For this screening we calculated the minimum direct gaps of 9 crystals of two elements using PBE0 as implemented in VASP, and the results are collected in the table. We took structures that had already been relaxed with PBE+D3(BJ). The column with the mean atomic mass needs no calculation, since it follows from the chemical formula.

```
crystal	structure	mean atomic mass (u)	minimum direct gap (eV)
Sb2S3	Pnma	68	2.47
NiO2	P-3m1	30	3.15
ZnO	P4_2/mnm	41	3.17
SnH4	Pban	25	6.86
In2S3	P-3m1	65	2.62
CdCl2	P4_2/nmc	61	4.84
WS2	R3m	83	3.15
BP	R-3m	21	4.03
V2O5	P-1	26	4.19
```

There is a general tendency for a higher mean atomic mass to come with a smaller minimum direct gap, with some exceptions. Compare CdCl2 with NiO2: the mean atomic mass is higher for CdCl2 (61 u against 30 u), while the minimum direct gap is larger (4.84 eV against 3.15 eV). For the 3 entries that contain sulfur, the mean minimum direct gap comes to 2.75 eV, while the remaining crystals average 4.37 eV. The largest minimum direct gap belongs to SnH4 and the smallest minimum direct gap to Sb2S3, with 6.86 eV and 2.47 eV respectively.